Crystals of three elements: calculated volume per atom, minimum optical phonon frequency and shear modulus

For 10 crystals of three elements we calculated the volume per atom, minimum optical phonon frequency and shear modulus with MACE-MPA-0, using MACE, and the results are collected in the table below.

| crystal | volume per atom (Å³) | min. optical phonon at Γ (cm⁻¹) | shear modulus (GPa) |
|---|---|---|---|
| TaMo3C4 (Pm-3m) | 10.7 | −136.94 | 152 |
| PdPtW (Imm2) | 15.3 | 104.70 | 131 |
| Hf5P4C (R-3m) | 16.5 | 48.56 | 82 |
| Nb3Co7Mo3 (R3m) | 13.1 | 79.07 | 81 |
| Nb4WSi (P4/mcc) | 17.4 | 60.73 | 54 |
| Mn3Ni3Sn2 (Pm) | 14.2 | 63.90 | 46 |
| ZrTiSi2 (Cmmm) | 16.4 | 61.46 | 34 |
| CoAgAu2 (Pmm2) | 16.5 | 50.36 | 28 |
| Sc2Se2S (P-6m2) | 25.5 | −71.55 | 19 |
| Si3SnO8 (P1) | 19.2 | 62.49 | 16 |

The volume per atom tends to run against the shear modulus, being smaller for most crystals whose shear modulus is higher. A counterexample is Hf5P4C, whose shear modulus (82 GPa) is higher than that of Mn3Ni3Sn2 (46 GPa) but whose volume per atom (16.5 Å³) is larger than the value for Mn3Ni3Sn2 (14.2 Å³). PdPtW likewise breaks the pattern when set beside Nb3Co7Mo3. With 131 GPa, its shear modulus is higher than the 81 GPa of Nb3Co7Mo3, but its volume per atom (15.3 Å³) is larger than that of Nb3Co7Mo3 (13.1 Å³).

The table lists phonon frequencies, where a negative value marks an imaginary mode. Such a mode shows that the structure as given is not stable.